Table of films with (10-10) faces with their computed density of states near the Fermi level and work function

The table below lists 8 films with (10-10) faces with their density of states near the Fermi level and work function. All of these values come from RPBE calculations run in SIESTA 5.4.2. These calculations use structures that were relaxed with a different method, PBE.

| crystal | crystal structure | film | DOS within 0.2 eV of the Fermi level (states/eV per atom) | work function (eV) |
|---|---|---|---|---|
| Hf2CrN3(10-10) | P-3m1 | 11.0 Å | 0.41 | 3.230 |
| HfNi2Sb(10-10) | P6_3/mmc | 7.3 Å | 0.60 | 3.327 |
| ZrTi2C3(10-10) | P-3m1 | 11.0 Å | 0.49 | 3.339 |
| Al(10-10) | – | 7 Å, Al at the surface | 0.44 | 3.916 |
| Co3Mo(10-10) | P6_3/mmc | 4.4 Å | 1.19 | 4.106 |
| CoCu(10-10) | P-3m1 | 6.5 Å | 0.79 | 4.424 |
| Ru(10-10) | hcp | 4.7 Å | 1.45 | 4.500 |
| Mn3CdTe4(10-10) | P-3m1 | 7.3 Å | 0.62 | 4.548 |

The work function and the density of states near the Fermi level mostly go up together here. Where the work function is larger, the density of states near the Fermi level is usually higher too. Not every pair fits. For Al(10-10) the work function is 3.916 eV and for HfNi2Sb(10-10) it is 3.327 eV, so Al(10-10) is ahead there. Its density of states near the Fermi level, however, is lower: 0.44 states/eV per atom for Al(10-10), 0.60 states/eV per atom for HfNi2Sb(10-10). Of all the crystals here, Ru(10-10) has the highest density of states near the Fermi level, at 1.45 states/eV per atom, and Hf2CrN3(10-10) has the lowest, at 0.41 states/eV per atom. Ru(10-10) and Mn3CdTe4(10-10) have nearly the same work function, 4.500 eV and 4.548 eV, but their density of states near the Fermi level differs clearly: 1.45 states/eV per atom against 0.62 states/eV per atom.